Calculations with r2SCAN, performed in VASP, provide the work function, maximum atomic spin moment and density of states near the Fermi level of 6 films with (100) faces, which are shown in the table. Before these calculations, the structures had been relaxed with PBEsol.

| crystal | crystal structure | film | work function (eV) | max. spin moment of an atom (μB) | DOS within 0.2 eV of the Fermi level (states/eV per atom) |
|---|---|---|---|---|---|
| FeCoPt(100) | Imm2 | 3.9 Å | 4.55 | 3.182 | 0.96 |
| FeCo8(100) | I4/mmm | 14.8 Å | 4.43 | 2.806 | 0.82 |
| FeNi(100) | P4/nmm | 6.1 Å | 4.15 | 3.078 | 0.80 |
| NbVN2(100) | Imm2 | 7.1 Å | 4.04 | 1.599 | 0.17 |
| FeCo(100) | Cmmm | 7.0 Å | 3.83 | 3.134 | 0.58 |
| CaMnSn(100) | P4/nmm | 11.1 Å | 3.38 | 3.992 | 0.64 |

The values of work function span the interval between CaMnSn(100), at 3.38 eV, and FeCoPt(100), at 4.55 eV. In general, the density of states near the Fermi level is higher where the work function is larger, with some exceptions. Not every pair follows this rule. With 4.04 eV against 3.38 eV, NbVN2(100) has a larger work function than CaMnSn(100), but its density of states near the Fermi level is lower: 0.17 states/eV per atom compared with 0.64 states/eV per atom. Averaged over the 3 crystals that contain cobalt, the work function is 4.27 eV. For the remaining crystals the mean is 3.86 eV.